The values in the table are computed ones: the formation energy, density of states near the Fermi level and volume per atom of 8 crystals of space group P3m1, from r2SCAN runs in the unnamed code.

```
crystal    formation energy (eV/atom)  DOS within 0.2 eV of the Fermi level (states/eV per atom)  volume per atom (Å³)
GaB2Sb3                        0.2862                                                        0.1                21.419
Ru2SiGe3                       0.1675                                                        0.4                16.953
TaVGe                          0.1131                                                        0.6                16.374
NbSi4C5                       −0.1582                                                        0.3                11.145
HfWMoC3                       −0.3024                                                        0.5                10.968
NbMo3C2N2                     −0.4485                                                        0.3                10.431
VWCN                          −0.6702                                                        0.2                 9.576
Nb2MoCN2                      −0.6931                                                        0.5                10.754
```

In the formation energy column the two ends are GaB2Sb3 and Nb2MoCN2: GaB2Sb3 has the highest formation energy with 0.2862 eV/atom, and Nb2MoCN2 the lowest formation energy with −0.6931 eV/atom. Crystals with a higher formation energy tend to have a larger volume per atom as well, though this is not a strict rule. Compare NbMo3C2N2 with Nb2MoCN2. Although NbMo3C2N2 has a higher formation energy (−0.4485 eV/atom versus −0.6931 eV/atom), its volume per atom is smaller (10.431 Å³ versus 10.754 Å³). For the 5 crystals that contain carbon, the formation energy averages −0.4545 eV/atom, compared with 0.1889 eV/atom for all the others.